Density and volume per atom of elemental crystals

For 8 elemental crystals I calculated the density and volume per atom with BLYP+D4, using VASP. The results are in the table.

| crystal | structure | density (g/cm³) | volume per atom (Å³) |
|---|---|---|---|
| Sr | I4_1/amd | 2.79 | 52.1 |
| Sb | Pm-3m | 6.78 | 29.8 |
| Sn | I4_1/amd | 6.94 | 28.4 |
| Mg | P6/mmm | 1.62 | 24.9 |
| As | Pm-3m | 6.17 | 20.1 |
| Ti | fcc | 4.63 | 17.1 |
| V | Fmmm | 6.37 | 13.3 |
| C | diamond | 3.51 | 5.7 |

The lowest density belonged to Mg (1.62 g/cm³) and the highest density to Sn (6.94 g/cm³). There was no clear trend between the density and the volume per atom in this set. Density is the mean atomic mass divided by the volume per atom. With the mass in u and the volume in Å³, multiplying by 1.6605 gives g/cm³.